This table gives densities for 14 crystals that contain oxygen. The values are not measured. They were calculated with MACE-MPA-0+D3(BJ), using MACE. The mean atomic mass in the table is not a result of the calculations. It follows directly from the chemical formula.

| crystal | structure | mean atomic mass (u) | density (g/cm³) |
|---|---|---|---|
| CsInO2 | P6_3/mmc | 70 | 6.74 |
| Zr2TiPb3O9 | P3m1 | 66 | 7.78 |
| Lu3NbO7 | Pnma | 66 | 8.69 |
| KLaHfSnO6 | P4/mmm | 57 | 6.93 |
| HfSn3O8 | Immm | 55 | 7.37 |
| HfAl2PbO6 | P4/mmm | 54 | 8.64 |
| GeSnO4 | P312 | 43 | 3.43 |
| KGaSnO4 | P6_3 | 42 | 3.77 |
| ZrHfTi2O8 | Cm | 41 | 5.27 |
| InAgP2O6 | C2 | 38 | 4.56 |
| Zr3TiO8 | P-4m2 | 37 | 5.57 |
| HfSi3O8 | Immm | 33 | 5.99 |
| TiZnO3 | C2/m | 32 | 4.66 |
| Ti4SN4O | Cm | 30 | 2.93 |

Of all crystals in the table, Lu3NbO7 has the highest density and Ti4SN4O the lowest. Crystals with a higher density mostly have a higher mean atomic mass as well. This is a tendency, not a strict rule. Compare HfSi3O8 and GeSnO4. HfSi3O8 has the higher density, 5.99 g/cm³ against 3.43 g/cm³. Its mean atomic mass, however, is lower: 33 u against 43 u. The volume per atom explains the result. For GeSnO4 it is 20.6 Å³, and for HfSi3O8 it is 9.0 Å³. Because density equals mean atomic mass over volume per atom, the larger volume makes GeSnO4 the less dense crystal, although its atoms are heavier.